The following table contains the work function and density of states near the Fermi level of 13 films that contain silver. These values were obtained by calculation with PBE, run in CP2K 2026.2. Prior to these calculations, PBEsol had been used to relax the crystal structures.

| crystal | crystal structure | film | work function (eV) | DOS within 0.2 eV of the Fermi level (states/eV per atom) |
|---|---|---|---|---|
| MgAgSn(001) | – | 10 Å, Sn at the surface | 4.0 | 0.33 |
| TiAl2Ag(110) | P4/mmm | 4.1 Å | 4.0 | 0.82 |
| Co2CuAgSi4(010) | – | 11 Å, Ag at the surface | 3.7 | 0.45 |
| SrNiAgAs2(100) | I-4m2 | 8.5 Å | 3.8 | 0.51 |
| Al6Ag(100) | C2/m | 4.3 Å | 4.4 | 0.52 |
| Ni2AgMo3(110) | – | 11 Å, Ag at the surface | 4.7 | 0.77 |
| CoAgSi4(11-20) | R-3m | 3.8 Å | 4.8 | 0.60 |
| CoAg2Sn2(11-20) | P-6m2 | 8.8 Å | 4.4 | 0.64 |
| Zn4Ni3Ag(010) | Cmmm | 12.0 Å | 4.4 | 0.43 |
| AlCuAg2(100) | I-4m2 | 3.8 Å | 4.4 | 0.42 |
| CoAg2Sn(100) | P4/nmm | 8.2 Å | 4.4 | 0.85 |
| In3Ag2(001) | – | 11 Å, Ag at the surface | 4.1 | 0.46 |
| InCu4Ag2Sn(100) | – | 9 Å, In at the surface | 4.6 | 0.40 |

No clear relation between the density of states near the Fermi level and the work function was apparent in this table. Of the crystals in the table, CoAg2Sn(100) had the highest density of states near the Fermi level, at 0.85 states/eV per atom, and MgAgSn(001) the lowest, at 0.33 states/eV per atom. The 3 crystals that contain copper had a mean density of states near the Fermi level of 0.42 states/eV per atom, compared with 0.59 states/eV per atom for the others.